## Calculated minimum direct gaps of crystals that contain zirconium

Using ABINIT, the minimum direct gaps of 9 crystals that contain zirconium were calculated with G0W0@LDA. The results are set out in the table below. The calculations use structures that had previously been relaxed with LDA. The mean atomic mass follows from the formula of each crystal and is not among the calculated results.

| crystal | structure | minimum direct gap (eV) | mean atomic mass (u) |
|---|---|---|---|
| ZrTiO4 | P-4m2 | 4.1 | 33.8 |
| ZrGeO4 | P-4m2 | 2.5 | 38.0 |
| BaZrO3 | cubic perovskite | 5.2 | 55.3 |
| SrZrO3 | cubic perovskite | 5.6 | 45.4 |
| ZrSiO4 | Cmmm | 3.4 | 30.6 |
| ZrO2 | fluorite | 5.5 | 41.1 |
| ZrO2 | P4_2/nmc | 5.9 | 41.1 |
| ZrHfO4 | P-4m2 | 6.3 | 55.6 |
| ZrTiO4 | Cmmm | 3.9 | 33.8 |

The minimum direct gap ranges from 2.5 eV for ZrGeO4 to 6.3 eV for ZrHfO4. On the whole, the mean atomic mass is higher where the minimum direct gap is larger, though the tendency is not without exceptions. The tendency has exceptions. One is ZrO2 (P4_2/nmc), which has a larger minimum direct gap than BaZrO3 (5.9 eV against 5.2 eV) but a mean atomic mass of 41.1 u, lower than the 55.3 u of BaZrO3.